**Band gaps of crystals of space group Imm2 that contain phosphorus**

For 6 crystals of space group Imm2 that contain phosphorus, the band gaps were calculated with PBEsol in FLEUR MaX-R8.1, and the results are collected below. The geometries were taken from an earlier relaxation with r2SCAN, a method different from the one used here. The column with the mean atomic mass comes from the formula of each crystal, not from the calculations.

```
crystal    mean atomic mass (u)  band gap (eV)
TaNbP2                     84.0           0.00
Al3AsPN                    33.5           0.42
Al2InAs2P                  58.3           1.23
Ga3AsPN                    54.8           0.00
AlIn2P3                    58.3           1.21
Ga3SbAsP                   72.8           0.21
```

The band gap does not follow the mean atomic mass in any clear way here.